**Shear modulus and transverse speed of sound across crystals of space group Cm that contain phosphorus**

This brief covers 9 crystals of space group Cm that contain phosphorus. Their shear modulus and transverse speed of sound, as listed in the table, were calculated with MACE-MPA-0 in MACE.

| crystal | shear modulus (GPa) | transverse speed of sound (km/s) |
|---|---|---|
| Na4Mg4SbP3 | 13.81 | 2.583 |
| In5As4P | 22.26 | 2.073 |
| Ga2In4SbAs2P3 | 25.49 | 2.270 |
| GaIn2AsP2 | 28.87 | 2.474 |
| Al3In2As4P | 29.23 | 2.620 |
| AlGaInAsP2 | 34.07 | 2.882 |
| Sc2AlGa3P3N3 | 35.25 | 2.989 |
| WMoSb2P2 | 55.78 | 2.506 |
| TaNbP2 | 112.47 | 3.533 |

In terms of transverse speed of sound, TaNbP2 (3.533 km/s) and In5As4P (2.073 km/s) mark the two ends of the range. Crystals with a higher transverse speed of sound tend to have a higher shear modulus as well. The tendency does not hold for Na4Mg4SbP3 compared with Ga2In4SbAs2P3. Although the transverse speed of sound of Na4Mg4SbP3 is higher, 2.583 km/s as opposed to 2.270 km/s, its shear modulus of 13.81 GPa is lower than the 25.49 GPa of Ga2In4SbAs2P3. A further exception concerns Al3In2As4P and WMoSb2P2. Al3In2As4P has the higher transverse speed of sound (2.620 km/s against 2.506 km/s), yet its shear modulus (29.23 GPa) is lower than that of WMoSb2P2 (55.78 GPa). Of the crystals listed, 5 contain indium. Their mean transverse speed of sound is 2.464 km/s, while that of the others is 2.903 km/s.